Calculated work function, density of states near the Fermi level and mean nearest-neighbour distance for films with (100) faces

I calculated the work function, density of states near the Fermi level and mean nearest-neighbour distance of 18 films with (100) faces with PBE, using Quantum ESPRESSO 7.5, and the values are collected in the table below.

| crystal | crystal structure | film | work function (eV) | DOS within 0.2 eV of the Fermi level (states/eV per atom) | mean nearest-neighbour distance (Å) |
|---|---|---|---|---|---|
| SrPd2As2(100) | I4/mmm | 4.4 Å | 3.87 | 0.5 | 2.594 |
| VWN2(100) | Imm2 | 8.5 Å | 4.46 | 0.4 | 2.059 |
| TiMo5(100) | P2/m | 5.5 Å | 3.86 | 1.2 | 2.531 |
| NbW(100) | Cmmm | 6.5 Å | 3.85 | 1.8 | 2.663 |
| PtMo(100) | Pmma | 9.0 Å | 5.12 | 1.0 | 2.673 |
| HfTiN(100) | Pmn2_1 | 4.7 Å | 3.48 | 1.0 | 2.026 |
| HfNi2Si2(100) | I4/mmm | 3.8 Å | 4.43 | 0.6 | 2.333 |
| TiSi(100) | Pnma | 13.1 Å | 2.95 | 0.5 | 2.468 |
| TaWN2(100) | Imm2 | 5.8 Å | 4.49 | 0.6 | 2.106 |
| VNi2(100) | Immm | 6.3 Å | 4.40 | 1.2 | 2.419 |
| Zr2Hf3N5(100) | C2/m | 4.7 Å | 3.91 | 0.3 | 2.075 |
| NbReSi4(100) | C2/m | 4.0 Å | 4.51 | 1.0 | 2.556 |
| RuW2Mo2(100) | – | 13 Å, Ru at the surface | 4.59 | 0.9 | 2.614 |
| NbNi3(100) | I4/mmm | 7.3 Å | 4.52 | 1.1 | 2.502 |
| SnBi(100) | I-4m2 | 12.4 Å | 4.01 | 0.5 | 3.130 |
| Co3NiCu2(100) | C2/m | 4.1 Å | 4.91 | 1.3 | 2.405 |
| W2MoSi6(100) | C2/m | 11.8 Å | 4.75 | 0.4 | 2.509 |
| Ni2Au(100) | C2/m | 13.1 Å | 5.12 | 1.6 | 2.543 |

- VWN2(100) and NbReSi4(100) have nearly the same work function (4.46 eV and 4.51 eV), but their mean nearest-neighbour distances differ clearly: 2.059 Å and 2.556 Å.
- There is no pattern I can make out linking work function to mean nearest-neighbour distance for these crystals.
- If I take only the 3 crystals that contain titanium, the work function averages 3.43 eV. The others average 4.46 eV.